Take 10 crystals with the fcc structure. Their density and lattice parameter a, as listed below, were obtained from r2SCAN calculations in VASP.

```
crystal  density (g/cm³)  a (Å)
Rh                 12.41  3.805
Nb                  8.26  4.212
Se                  6.45  4.338
Sb                  7.45  4.755
Ta                 16.09  4.211
Mg                  1.79  4.485
B                   3.10  2.852
H                   0.57  2.276
W                  18.76  4.022
Ru                 12.33  3.790
```

Does the lattice parameter a follow the density? In this table, not in any clear way.